Using UPET and PET-OMat-S, we calculated the mean nearest-neighbour distance and density for 6 crystals that contain cobalt, and the table shows the results. One property here is not a result of the calculations at all: the mean atomic mass follows from the formula alone.

| crystal | mean nearest-neighbour distance (Å) | mean atomic mass (u) | density (g/cm³) |
|---|---|---|---|
| CaCo4O8 (R-3m) | 1.933 | 31 | 4.42 |
| Ti3Co4Ag (C2/m) | 2.471 | 61 | 7.67 |
| Co2P (Pnma) | 2.175 | 50 | 7.70 |
| LuGa5Co (P4/mmm) | 2.608 | 83 | 8.11 |
| Co3PtSi3Ge (R3) | 2.367 | 66 | 9.00 |
| Co4Pd3 (C2/m) | 2.490 | 79 | 10.14 |

Of all the crystals here, LuGa5Co has the largest mean nearest-neighbour distance (2.608 Å) and CaCo4O8 the smallest (1.933 Å). Crystals with a higher mean atomic mass tend to have a larger mean nearest-neighbour distance as well, though not in every case. Co3PtSi3Ge and Ti3Co4Ag go against this trend. Co3PtSi3Ge has the higher mean atomic mass (66 u against 61 u), yet its mean nearest-neighbour distance is smaller, at 2.367 Å against 2.471 Å.